This file covers 11 crystals of space group P4/nmm that contain silicon. Their maximum atomic spin moment, lattice parameter a and formation energy are results of calculations with PBEsol in VASP, not measured values.

```
crystal,max. spin moment of an atom (μB),a (Å),formation energy (eV/atom)
ZnFe2Co4Si,2.70,3.93,-0.2620
Mn2Al2SiGe,1.90,3.82,-0.2986
LaCrSi,2.25,4.23,-0.3460
MnAlSi,1.59,3.79,-0.3562
Mn2GaCo4Si,2.83,3.95,-0.3792
CaMnSi,1.96,3.90,-0.3823
LaMnSi,1.83,3.99,-0.5178
CeFeSi,0.18,3.99,-0.6342
CeCoSi,0.61,3.95,-0.6695
LaCoSi,0.36,4.00,-0.7305
CeRuSi,0.32,4.16,-0.7311
```

- Crystals with a larger maximum atomic spin moment tend to have a higher formation energy as well, although the relation is not strict.
- Mn2GaCo4Si and Mn2Al2SiGe run against the tendency: with a maximum atomic spin moment of 2.83 μB against 1.90 μB, Mn2GaCo4Si has the larger maximum atomic spin moment, whereas its formation energy, -0.3792 eV/atom against -0.2986 eV/atom, is lower.
- A second departure from the tendency appears in the comparison of CaMnSi with MnAlSi. Here CaMnSi has the larger maximum atomic spin moment (1.96 μB versus 1.59 μB), whereas its formation energy, -0.3823 eV/atom, is lower than the -0.3562 eV/atom computed for MnAlSi.